### Calculated density and mean nearest-neighbour distance of crystals of space group R3m that contain carbon

Listed here are the density and mean nearest-neighbour distance of 11 crystals of space group R3m that contain carbon, as obtained from PBEsol calculations run in VASP 6.6.1. The mean atomic mass column needs no calculation, since it follows from the formula alone.

```
crystal      mean atomic mass (u)  density (g/cm³)  mean nearest-neighbour distance (Å)
TiSi4C5                      22.0             3.38                                 1.90
Si3C                         24.1             2.83                                 2.01
MgSiSeC                      35.8             3.23                                 2.01
Sc2SeC                       45.2             3.64                                 2.23
Ti2Si3Sn2C3                  45.3             4.92                                 2.14
Zr2Si3Ge4C                   56.9             5.40                                 2.33
HfSiC2                       57.6             7.38                                 1.96
Ge2Sn3C3                     67.2             6.37                                 2.15
CaBiCN                       68.8             4.95                                 1.76
ZrTiW3C5                     75.1            11.72                                 2.18
Hf2InC                      121.0            11.67                                 2.46
```

On the whole, a higher mean atomic mass goes together with a higher density in this table. Compare CaBiCN with HfSiC2. The mean atomic mass of CaBiCN is higher (68.8 u against 57.6 u), while its density is lower (4.95 g/cm³ against 7.38 g/cm³), contrary to the tendency.

CaBiCN has the heavier atoms and still the lower density. The volume per atom explains this fully: 23.1 Å³ for CaBiCN, against 13.0 Å³ for HfSiC2. With density given by mean atomic mass over volume per atom, the volume difference wins. Of the crystals in the table, ZrTiW3C5 has the highest density (11.72 g/cm³) and Si3C the lowest (2.83 g/cm³). Averaged over the 6 crystals that contain silicon, the density is 4.52 g/cm³. The remaining crystals give a mean of 7.67 g/cm³.